We look at 9 crystals that contain fluorine. The table gives their minimum direct gaps. The values were calculated in GPAW 26.7.0 with PBE0@PBE. The structures used here come from an earlier relaxation with PBEsol. The mean atomic mass does not come from the calculations. It is found from the formula alone.

| crystal | mean atomic mass (u) | minimum direct gap (eV) |
|---|---|---|
| LiF (rock salt) | 13.0 | 12.3 |
| NaO3F (P2_13) | 18.0 | 6.2 |
| RbMgF3 (P6_3/mmc) | 33.4 | 10.1 |
| RbSbF6 (R-3) | 40.2 | 8.3 |
| NaF (rock salt) | 21.0 | 9.3 |
| LiBiF6 (R-3) | 41.2 | 5.8 |
| SnF2 (P4_12_12) | 52.2 | 5.5 |
| Rb2SiF6 (Fm-3m) | 34.8 | 10.4 |
| CdF2 (rutile) | 50.1 | 5.7 |

There is a trend. A larger minimum direct gap tends to go with a lower mean atomic mass. The trend fails for Rb2SiF6 and NaO3F. Their minimum direct gap values are 10.4 eV and 6.2 eV. Their mean atomic mass values are 34.8 u and 18.0 u. The mean atomic mass of Rb2SiF6 is higher, although its minimum direct gap is larger.